The table below lists the bulk modulus and formation energy of 11 crystals of space group Pmmm, which I calculated with PET-OMat-S in UPET 0.3.1. These results say nothing about whether each crystal can be made. Some of the listed ones exist only on paper.

| crystal | bulk modulus (GPa) | formation energy (eV/atom) |
|---|---|---|
| PtIrWMo | 288.0 | −0.278 |
| PtRu5 | 284.1 | 0.064 |
| CoPdPtRu | 204.1 | 0.140 |
| CoNi8Pt3 | 200.6 | −0.073 |
| FeCoNi2 | 188.1 | −0.041 |
| MnAlNiIr | 184.5 | −0.491 |
| Fe2CoNi | 148.4 | −0.004 |
| Fe3Ni4Hg | 116.9 | 0.087 |
| InCuAu2 | 104.0 | −0.088 |
| Sc4AlInIr2 | 99.2 | −0.734 |
| Li2Al3Ga | 44.8 | 0.108 |

Of all entries, CoPdPtRu shows the highest formation energy (0.140 eV/atom), while Sc4AlInIr2 shows the lowest formation energy (−0.734 eV/atom). Knowing the formation energy of a crystal in this set tells me little about its bulk modulus.